Calculated bulk modulus, formation energy and elastic constant C33 of crystals of space group I4_1/amd that contain oxygen

Below are the bulk modulus, formation energy and elastic constant C33 of 8 crystals of space group I4_1/amd that contain oxygen. They were calculated, not measured. The method was SevenNet-l3i5, and the program was SevenNet.

| crystal | bulk modulus (GPa) | formation energy (eV/atom) | C33 (GPa) |
|---|---|---|---|
| Cu2SiO4 | 84 | −1.3989 | 41 |
| CeNO4 | 102 | −1.3655 | 260 |
| YAsO4 | 124 | −2.3648 | 296 |
| CeSnO4 | 131 | −2.3409 | 249 |
| YPO4 | 134 | −3.0254 | 340 |
| ZnCuO2 | 172 | −0.8395 | 173 |
| BSbO4 | 182 | −1.6392 | 575 |
| HfGeO4 | 203 | −2.5970 | 434 |

In most pairs of crystals, the one with the higher bulk modulus also has the higher elastic constant C33. An exception appears with ZnCuO2 and YAsO4. With 172 GPa, ZnCuO2 has the higher bulk modulus, while YAsO4 has 124 GPa. The elastic constant C33 of ZnCuO2, 173 GPa, is lower than the 296 GPa of YAsO4. The bulk modulus ranges from 84 GPa for Cu2SiO4 to 203 GPa for HfGeO4.